## Calculated electron affinity and minimum direct gap of films with (11-20) faces that contain nitrogen

Below are electron affinity and minimum direct gap for 16 films with (11-20) faces that contain nitrogen. These are calculated values, obtained with PBEsol in SIESTA 5.4.2. Relaxation of the structures was done earlier with PBE, not with the method used here.

| crystal | crystal structure | film | electron affinity (eV) | minimum direct gap (eV) |
|---|---|---|---|---|
| ZnSnN2(11-20) | R3m | 8.5 Å | 4.848 | 0.3 |
| SrMg2N2(11-20) | P-3m1 | 7.3 Å | 2.206 | 0.7 |
| GaInAsN(11-20) | P3m1 | 5.6 Å | 4.525 | 0.7 |
| Al2PN(11-20) | R3m | 5.2 Å | 4.424 | 0.7 |
| In4P3N(11-20) | R3m | 8.1 Å | 4.370 | 0.9 |
| ZnSiN2(11-20) | P3m1 | 10.7 Å | 4.058 | 1.0 |
| HgSnPN(11-20) | P3m1 | 3.9 Å | 3.623 | 1.4 |
| Ga3AlN4(11-20) | P3m1 | 4.8 Å | 4.108 | 1.4 |
| GaAlN2(11-20) | P3m1 | 4.8 Å | 3.917 | 1.5 |
| YAl2InN4(11-20) | P3m1 | 6.8 Å | 2.910 | 1.6 |
| Al5P3N2(11-20) | R3m | 7.2 Å | 3.820 | 1.6 |
| ScGaN2(11-20) | P3m1 | 8.5 Å | 2.341 | 1.8 |
| MgZrN2(11-20) | R-3m | 6.4 Å | 2.095 | 1.9 |
| AlGaAsN(11-20) | P3m1 | 3.6 Å | 3.198 | 2.2 |
| YAl3N4(11-20) | P3m1 | 8.2 Å | 2.220 | 2.2 |
| BN(11-20) | wurtzite | 11.5 Å | 2.833 | 4.2 |

Crystals with a larger electron affinity mostly have a smaller minimum direct gap. Compare Al5P3N2(11-20) with SrMg2N2(11-20). The electron affinity is 3.820 eV for Al5P3N2(11-20) and 2.206 eV for SrMg2N2(11-20). The minimum direct gap is 1.6 eV for Al5P3N2(11-20) and 0.7 eV for SrMg2N2(11-20), so Al5P3N2(11-20) has the larger minimum direct gap despite its larger electron affinity. BN(11-20) has the largest minimum direct gap in the table, at 4.2 eV. ZnSnN2(11-20) has the smallest, at 0.3 eV.